Films with (100) faces: ionisation energy, electron affinity, surface energy and minimum direct gap

Here are ionisation energy, electron affinity, surface energy and minimum direct gap for 11 films with (100) faces. Every value was calculated with PBEsol, using GPAW 26.7.0.

```
crystal	crystal structure	film	ionisation energy (eV)	electron affinity (eV)	surface energy (J/m²)	minimum direct gap (eV)
SrHBr(100)	P4/nmm	12.5 Å	5.1	1.5	0.5	3.61
Sr2Li2TeC(100)	Pmn2_1	8.2 Å	2.5	2.2	0.5	0.29
Mg2Zn3Te5(100)	Imm2	4.4 Å	5.6	3.0	0.3	2.57
SrZnNF(100)	P4/nmm	7.3 Å	4.6	3.6	0.7	1.03
LiGaS2(100)	Pna2_1	9.8 Å	6.1	3.6	0.5	2.47
Cd2Hg3Te4Se(100)	Imm2	4.6 Å	5.2	3.7	0.2	1.50
GaIn2Sb3(100)	Imm2	9.0 Å	4.6	3.9	0.5	0.73
In2BSb3(100)	Imm2	4.2 Å	4.8	3.9	0.4	1.11
Cd2SiSnP4(100)	I-4	14.4 Å	5.0	4.1	0.8	0.93
AlGa2SbAs2(100)	Imm2	8.3 Å	4.8	4.1	0.7	0.75
AlPO4(100)	I-4	10.1 Å	8.4	4.5	1.1	3.92
```

There is a tendency for ionisation energy and minimum direct gap to rise together: where the ionisation energy is higher, the minimum direct gap is usually larger too. An exception shows up with LiGaS2(100), whose ionisation energy of 6.1 eV is higher than that of SrHBr(100) (5.1 eV). Its minimum direct gap, 2.47 eV, is nonetheless smaller than the 3.61 eV of SrHBr(100). The largest minimum direct gap in the table belongs to AlPO4(100) at 3.92 eV, and the smallest to Sr2Li2TeC(100) at 0.29 eV. Averaged over the 3 crystals that contain antimony, the minimum direct gap is 0.86 eV, compared with 2.04 eV for the rest.